Values of distance to the site's neighbours and change in volume per atom for 16 point defects in crystals that contain silicon follow. They were calculated with PET-OMat-S in UPET.

| crystal | crystal structure | defect | mean distance to neighbours (Å) | change in volume (%) |
|---|---|---|---|---|
| W2MoSi6 | C222 | 25% Nb | 2.65 | 1.324 |
| PdPt3Si4 | Pm | 8.33% Co, +1.5% biaxial strain in the (010) plane | 2.60 | -1.242 |
| V3Si | Pm-3n | 4.17% Cr | 2.72 | -0.513 |
| Co3Si | P6_3/mmc | Fe-doped, cell of 24 atoms | 2.48 | 0.510 |
| Ti3V2Si3 | P6_3/mcm | Mo-doped, cell of 32 atoms | 2.58 | 0.617 |
| SiGe2 | P3m1 | 8.33% Ga | 2.45 | 0.614 |
| Si4Sn | R-3m | P-doped, cell of 30 atoms | 2.48 | -0.137 |
| SiO2 | P3_121 | 16.7% Sb | 2.00 | 6.702 |
| Si7Sn | Cm | 7.14% Ga | 2.48 | 1.173 |
| Si2SnC3 | P3m1 | N-doped, cell of 24 atoms | 2.05 | -1.240 |
| Zr2TiPtSi4 | Pm | 12.5% Nb | 3.04 | -0.748 |
| Ti2SiGe | C2/m | 25% In | 2.89 | 3.577 |
| Ti2Si3Ge | C222 | Al-doped, cell of 24 atoms | 2.88 | 0.854 |
| ZrHfTi2Si4 | P-1 | Ga-doped, cell of 32 atoms | 2.70 | 0.609 |
| Ge2SiN4 | P2_1/m | 12.5% O | 1.93 | 2.945 |
| NiSi2 | fluorite | Fe-doped, cell of 48 atoms | 2.31 | -0.773 |

The change in volume per atom ranges from -1.242 % for PdPt3Si4 with 8.33% Co to 6.702 % for SiO2 with 16.7% Sb. These entries show no clear dependence of the distance to the site's neighbours on the change in volume per atom.